### Computed Poisson's ratio, minimum optical phonon frequency and Young's modulus for crystals that contain oxygen

The table below lists the Poisson's ratio, minimum optical phonon frequency and Young's modulus of 13 crystals that contain oxygen, all calculated with rigid-ion Morse in LAMMPS 22 Jul 2025.

| crystal | structure | Poisson's ratio | min. optical phonon at Γ (cm⁻¹) | Young's modulus (GPa) |
|---|---|---|---|---|
| BaZrAl2O6 | P2_1/c | 0.29 | 30.61 | 184 |
| Al2O3 | R3m | 0.33 | 200.29 | 251 |
| BaCaZr2O6 | Cmcm | 0.27 | 67.10 | 233 |
| Ba2SrSn3O9 | Cmmm | 0.25 | 87.28 | 230 |
| Mg5CoO6 | P3m1 | 0.38 | 69.86 | 81 |
| Ba3Zr2SnO9 | P-3m1 | 0.26 | 103.91 | 248 |
| TiSiO4 | I-4m2 | 0.32 | 249.53 | 236 |
| Zr4TiO10 | R-3m | 0.29 | -83.78 | 358 |
| TiO2 | rutile | 0.26 | 224.92 | 331 |
| TiSiO4 | P2_1 | -0.36 | 48.72 | 34 |
| Mg2SiGeO6 | R3 | 0.30 | 200.15 | 230 |
| Ba2SrSn3O9 | P-3m1 | 0.25 | 96.36 | 230 |
| BaSnO3 | cubic perovskite | 0.25 | 140.40 | 231 |

The Poisson's ratio is highest for Mg5CoO6, at 0.38, and lowest for TiSiO4 (P2_1), at -0.36. The Poisson's ratio and the minimum optical phonon frequency show no clear relation to each other in this table. The 3 crystals that contain silicon have a mean Poisson's ratio of 0.09, while the remaining ones average 0.28.

As is customary, imaginary phonon frequencies appear in the table as negative numbers, and each of them signals that the structure cannot be stable as it stands.